### Calculated maximum gap near the Fermi level and outward shift of the neighbours for a set of point defects in crystals that contain phosphorus

The table below lists the maximum gap near the Fermi level and outward shift of the neighbours of 9 point defects in crystals that contain phosphorus, calculated with LDA in the unnamed code.

| crystal | crystal structure | defect | max. gap near the Fermi level (eV) | mean outward shift of neighbours (Å) |
|---|---|---|---|---|
| AlP | zinc blende | P vacancy, cell of 53 atoms | 1.06 | −0.162 |
| In3AsP2 | P3m1 | In vacancy (next to 3 As and 1 P), cell of 23 atoms | 0.24 | −0.364 |
| GaIn3SbP3 | R3m | Ga vacancy, cell of 31 atoms | 0.25 | −0.474 |
| InPS4 | I-4 | In-on-P antisite, cell of 30 atoms | 1.70 | 0.383 |
| Ga2In3As2P3 | Imm2 | In vacancy (site 2 of 3), cell of 29 atoms | 0.29 | −0.393 |
| Ga2BP3 | Cc | P vacancy (site 3 of 3), cell of 35 atoms | 0.69 | 0.441 |
| Al5GaAs3P2N | Cm | As vacancy (site 1 of 3), cell of 35 atoms | 0.59 | −0.275 |
| Al2AsP | R3m | Al vacancy (next to 3 As and 1 P), cell of 51 atoms | 0.95 | −0.283 |
| LiTiPO5 | Pnma | Li vacancy, cell of 31 atoms | 3.31 | 0.097 |

There is a general trend for the maximum gap near the Fermi level and the outward shift of the neighbours to rise together, although it does not hold for every crystal. The P vacancy in AlP goes against the trend when set beside the P vacancy in Ga2BP3. Its maximum gap near the Fermi level is larger, 1.06 eV against 0.69 eV, while its outward shift of the neighbours is smaller, −0.162 Å against 0.441 Å. If we split the table into crystals that contain gallium and those that do not, the 4 in the first group have a mean maximum gap near the Fermi level of 0.45 eV and the rest a mean of 1.45 eV.